This table covers 11 films that contain germanium. For each crystal it gives electron affinity, ionisation energy and minimum direct gap. The values come from HSE06@PBE calculations run in GPAW. PBE was used for an earlier relaxation of the crystal structures.

```
crystal            crystal structure                    film  electron affinity (eV)  ionisation energy (eV)  minimum direct gap (eV)
ZnGeP2(110)                    I-42d                   5.8 Å                    4.97                   5.882                      1.0
GeSn2Te2Se(11-20)               P3m1                   8.7 Å                    3.87                   4.935                      1.1
Mg2Ge(111)              antifluorite                  11.1 Å                    2.57                   3.532                      1.2
Ge15Sb2N18(0001)                   –  8 Å, Sb at the surface                    4.35                   5.711                      1.4
GeSe2(100)                      Fdd2                   6.9 Å                    4.01                   5.761                      1.8
Si2Ge(001)                      C2/c         6.5 Å, H-capped                    3.33                   5.041                      1.9
SiGe5(010)                      Imm2         6.1 Å, H-capped                    3.22                   5.091                      2.1
SiGe(10-10)                     R-3m         5.7 Å, H-capped                    3.02                   5.355                      2.3
K2Au2GeSe4(001)                 Fddd                  11.8 Å                    3.21                   5.547                      2.5
HfGeO4(100)                    I-4m2                   7.7 Å                    3.72                   7.984                      4.6
GeO2(0001)                    P3_121                  13.4 Å                    4.71                   9.766                      5.2
```

Sorting by electron affinity gives a rough picture of the ionisation energy. Crystals with a larger electron affinity mostly also have a higher ionisation energy. GeSn2Te2Se(11-20) and K2Au2GeSe4(001) are an example of an exception. Although the electron affinity of GeSn2Te2Se(11-20) is larger, at 3.87 eV against 3.21 eV, its ionisation energy is lower, at 4.935 eV against 5.547 eV. The ionisation energy ranges from 3.532 eV for Mg2Ge(111) to 9.766 eV for GeO2(0001).